### Films with (100) faces: calculated net spin moment per atom and work function

The table below lists the calculated net spin moment per atom and work function of 15 films with (100) faces. All values were obtained with LDA in CP2K. Before these calculations, the structures had been relaxed with PBEsol.

```
crystal          crystal structure                     film  net moment per atom (μB)  work function (eV)
Mn2Fe3(100)                   C2/m                    5.7 Å                     2.350               3.420
FeCo(100)                     Cmmm                    7.0 Å                     2.267               3.694
Mn2CuSn(100)                  Ama2                    6.4 Å                     1.633               4.564
Cr2SbAs(100)                Pmn2_1                    5.5 Å                     1.481               4.508
CaMn2Ge2(100)               I4/mmm                    5.9 Å                     1.074               3.723
MgMnGe(100)                 P4/nmm                    3.8 Å                     1.040               4.020
NaFe2Sb2(100)               I4/mmm                    3.5 Å                     1.023               4.346
MgMn2GaGe2(100)                  –   8 Å, Ga at the surface                     0.878               4.579
MnP(100)                      Pnma                   10.3 Å                     0.877               4.885
MnAlGe(100)                 P4/nmm                    7.7 Å                     0.854               4.582
V5Se2O8(100)                     –  11 Å, Se at the surface                     0.337               5.234
VO2(100)                    rutile                    4.5 Å                     0.333               5.826
Ni2Ag3(100)                   C2/m                    3.8 Å                     0.203               4.853
VAl3(100)                   I4/mmm                    7.5 Å                     0.123               4.620
CaCo2P2(100)                I4/mmm                    3.8 Å                     0.000               4.170
```

Of all the entries, Mn2Fe3(100) reaches the largest net spin moment per atom, 2.350 μB, whereas CaCo2P2(100) shows the smallest, 0.000 μB. The work function and the net spin moment per atom largely run against each other, so a larger work function mostly comes with a smaller net spin moment per atom. The trend does not hold for MnP(100) and CaCo2P2(100). Although the work function of MnP(100), 4.885 eV, is larger than that of CaCo2P2(100), 4.170 eV, its net spin moment per atom is larger, at 0.877 μB against 0.000 μB. The work function of Mn2CuSn(100) (4.564 eV) is close to that of VAl3(100) (4.620 eV), whereas their net spin moment per atom is clearly different (1.633 μB and 0.123 μB). The 3 crystals that contain iron have a mean net spin moment per atom of 1.880 μB, while the others average 0.736 μB.